**Films that contain germanium: mean nearest-neighbour distance and electron affinity**

Here we collect 12 films that contain germanium. For each, the mean nearest-neighbour distance and electron affinity were calculated with PBEsol, using GPAW.

```
crystal          crystal structure    film  mean nearest-neighbour distance (Å)  electron affinity (eV)
SiGeO4(001)                P-42_1m   5.6 Å                                1.702                    5.24
Sc2GeS4(100)                 I-4m2   7.8 Å                                2.465                    4.10
Si2GeC(010)                     Cm   3.4 Å                                1.938                    4.09
GeSnTe2(010)                    Cm   8.6 Å                                2.821                    4.06
CaSiGe(11-20)                  R3m   9.7 Å                                2.604                    3.13
In2Ge2O7(110)                 C2/m  10.5 Å                                1.842                    5.81
Ge2SeS(010)                     Cm   3.8 Å                                2.476                    3.98
PtGeO3(010)                     Cc   5.9 Å                                1.869                    5.57
Ge2PNO(010)                     Cc   6.2 Å                                1.913                    4.38
Ge2SnTe2Se(010)                 Cm   4.2 Å                                2.776                    4.03
Si4GeC(010)                   Imm2   3.6 Å                                2.075                    4.22
GeSnO4(010)                 P2_1/c   4.6 Å                                1.881                    6.14
```

For the electron affinity, the two extremes are GeSnO4(010), at 6.14 eV, and CaSiGe(11-20), at 3.13 eV. There is a general tendency for the electron affinity to be smaller in crystals whose mean nearest-neighbour distance is larger.

An exception appears with GeSnO4(010) and SiGeO4(001). The electron affinity of GeSnO4(010) is larger (6.14 eV, against 5.24 eV for SiGeO4(001)), even though GeSnO4(010) has the larger mean nearest-neighbour distance (1.881 Å, against 1.702 Å). Although Ge2PNO(010) and GeSnO4(010) share nearly the same mean nearest-neighbour distance, 1.913 Å and 1.881 Å, they differ clearly in electron affinity, which is 4.38 eV for Ge2PNO(010) and 6.14 eV for GeSnO4(010).